**Crystals of two elements compared by degree of spin polarisation near the Fermi level and density of states near the Fermi level**

The table lists the degree of spin polarisation near the Fermi level and density of states near the Fermi level of 12 crystals of two elements, calculated with PBEsol in VASP 6.6.1.

```
crystal,degree of spin polarisation (%),DOS within 0.2 eV of the Fermi level (states/eV per atom)
GdN (rock salt),72.5,0.1
Co4Ag (C2),68.5,1.0
Ni2Pt (I4/mmm),65.5,1.6
Co7Pt (Fmm2),63.5,0.8
Ni3Cu2 (I4/mmm),51.8,1.3
Co2B (I4/mcm),49.6,1.1
FeRu7 (Fm-3m),16.8,1.1
Co2Ru (I4/mcm),15.7,1.3
CoW (WC type),13.7,1.0
Ti3Se4 (C2/m),7.9,0.8
CoRu (P2/m),2.5,1.4
GdNi2 (cubic Laves),1.2,0.5
```

Knowing the degree of spin polarisation near the Fermi level of a crystal in this table does not allow a useful estimate of its density of states near the Fermi level.